## A table of formation energy, band gap and effective hole mass for crystals that contain sulfur

The table below lists the formation energy, band gap and effective hole mass of 10 crystals that contain sulfur, all calculated with optB88-vdW in SIESTA 5.4.2.

| crystal | formation energy (eV/atom) | band gap (eV) | hole mass (mₑ) |
|---|---|---|---|
| Mg7Se3S4 (R3m) | −1.5615 | 2.77 | 0.8 |
| Mg6Se5S (R3) | −1.4505 | 2.77 | 0.7 |
| Mg4CdSe2S3 (R3m) | −1.4268 | 2.18 | 0.6 |
| AlAg2BS4 (I-4) | −0.6987 | 2.07 | 0.9 |
| MgZn2Se2S (I-4m2) | −1.0463 | 1.97 | 0.4 |
| Rb2Pt3S4 (Fmmm) | −0.9482 | 1.21 | 0.9 |
| Rb2Pt3Se2S2 (Fmm2) | −0.8151 | 1.01 | 0.8 |
| Li2HgSnSe3S (Cm) | −0.8132 | 0.84 | 0.4 |
| Mg2Cd2TeS3 (P3m1) | −1.0793 | 0.34 | 0.3 |
| Bi2SeS2 (P2/m) | −0.5693 | 0.32 | 0.2 |

When we compare the band gap with the formation energy, we see that a larger band gap usually comes with a lower formation energy. AlAg2BS4 and Mg2Cd2TeS3 depart from this pattern. The band gap is larger for AlAg2BS4 (2.07 eV) than for Mg2Cd2TeS3 (0.34 eV), yet the formation energy of AlAg2BS4, at −0.6987 eV/atom, is higher than the −1.0793 eV/atom found for Mg2Cd2TeS3.

Looking at the formation energy, the two ends are Bi2SeS2 (−0.5693 eV/atom) and Mg7Se3S4 (−1.5615 eV/atom). We split the table into the 5 crystals that contain magnesium and the others. The mean formation energy is −1.3129 eV/atom for the first group and −0.7689 eV/atom for the second.